For 9 point defects in crystals that contain hafnium, we calculated the distance to the site's neighbours and change in volume per atom with PET-OMat-S, using UPET 0.3.1. The results are collected in the table below.

| crystal | crystal structure | defect | mean distance to neighbours (Å) | change in volume (%) |
|---|---|---|---|---|
| HfH2 | I4/mmm | Sn-doped, cell of 48 atoms | 2.412 | 2.382 |
| HfSn3O8 | Pmmm | F-doped, cell of 24 atoms | 2.209 | 1.726 |
| Hf2SiGeO8 | I-4m2 | 12.5% N | 1.732 | 1.622 |
| HfCo2 | cubic Laves | Zn-doped, cell of 24 atoms | 2.458 | 1.166 |
| ZrHfTi2O8 | Imm2 | Sb-doped, cell of 36 atoms | 2.025 | 1.149 |
| Sr2HfCrO6 | Fm-3m | Rh-doped, cell of 40 atoms | 1.962 | 0.842 |
| Hf3Si3N8 | R3 | O-doped, cell of 28 atoms | 1.909 | 0.746 |
| ZrHfN2 | C2/m | 25% O | 2.365 | 0.546 |
| ZrHf2TiN4 | P2/m | 6.25% O | 2.361 | 0.357 |

Among these crystals, Zn-doped HfCo2 has the largest distance to the site's neighbours, 2.458 Å, and Hf2SiGeO8 with 12.5% N the smallest, 1.732 Å. Sorting the crystals by distance to the site's neighbours does not bring any clear order into their changes in volume per atom. A mean distance to the site's neighbours of 1.982 Å is found for the 4 crystals that contain oxygen, compared with 2.301 Å for the rest.